## Calculated densities of states near the Fermi level for crystals of space group F-43m

PBE calculations in FLEUR supply the densities of states near the Fermi level for the 7 crystals of space group F-43m of this table. Relaxation of the crystal structures was done first, with PBEsol. The mean atomic mass is derived from the formula alone. Some of these crystals exist only on paper, and calculations of this kind do not show which of them can be made.

```
crystal	mean atomic mass (u)	DOS within 0.2 eV of the Fermi level (states/eV per atom)
GdScIr4	162	0.633
InCdPtPb	157	0.510
TaNbCo4	85	1.538
MnInNiPd	84	0.569
Li2AgPb	82	0.264
YNbFe4	68	0.822
MgZrAlRu	61	0.738
```

At 1.538 states/eV per atom, the density of states near the Fermi level of TaNbCo4 is the highest in the table. That of Li2AgPb, at 0.264 states/eV per atom, is the lowest. The mean atomic mass does not follow the density of states near the Fermi level in any clear way here.